The values of gap between filled and empty levels, distance to the site's neighbours and change in volume per atom below were calculated, not measured. They cover 10 point defects in crystals that contain oxygen and were obtained with r2SCAN in VASP.

<table>
<tr><th>crystal</th><th>crystal structure</th><th>defect</th><th>gap between filled and empty levels (eV)</th><th>mean distance to neighbours (Å)</th><th>change in volume (%)</th></tr>
<tr><td>ZrO2</td><td>P4_2/nmc</td><td>6.25% P</td><td>0.786</td><td>2.3914</td><td>8.55</td></tr>
<tr><td>LiTaO3</td><td>R3c</td><td>16.7% N</td><td>0.555</td><td>2.1572</td><td>2.37</td></tr>
<tr><td>HfO2</td><td>P2_1/c</td><td>Zr-doped, cell of 24 atoms</td><td>4.483</td><td>2.1559</td><td>0.48</td></tr>
<tr><td>Zr3HfO8</td><td>Pmm2</td><td>6.25% N</td><td>1.978</td><td>2.1331</td><td>1.55</td></tr>
<tr><td>Ti2GaCuO6</td><td>R3</td><td>Mn-doped, cell of 40 atoms</td><td>0.000</td><td>2.0661</td><td>0.65</td></tr>
<tr><td>GaAgO2</td><td>R-3m</td><td>Au-doped, cell of 28 atoms</td><td>1.030</td><td>2.0459</td><td>0.12</td></tr>
<tr><td>Mg2ZnCdS2O2</td><td>Pm</td><td>25% N</td><td>0.000</td><td>2.0449</td><td>1.22</td></tr>
<tr><td>MgZn4CdO6</td><td>P3m1</td><td>25% Mn</td><td>0.000</td><td>2.0369</td><td>2.16</td></tr>
<tr><td>MgZn2Cd3O6</td><td>P3m1</td><td>Al-doped, cell of 36 atoms</td><td>0.000</td><td>1.8114</td><td>-0.87</td></tr>
<tr><td>SiO2</td><td>P4_12_12</td><td>P-doped, cell of 48 atoms</td><td>0.000</td><td>1.5323</td><td>1.14</td></tr>
</table>

A similar distance to the site's neighbours does not mean a similar gap between filled and empty levels. LiTaO3 with 16.7% N and Zr-doped HfO2 have 2.1572 Å and 2.1559 Å, but 0.555 eV and 4.483 eV. Sorting by the distance to the site's neighbours roughly sorts the crystals by the gap between filled and empty levels as well, in the same direction. ZrO2 with 6.25% P and Zr-doped HfO2 go against the tendency. The distance to the site's neighbours is larger for ZrO2 with 6.25% P, at 2.3914 Å against 2.1559 Å. Its gap between filled and empty levels is still smaller, at 0.786 eV against 4.483 eV. For the 3 crystals that contain cadmium, the mean gap between filled and empty levels is 0.000 eV. For the rest it is 1.262 eV.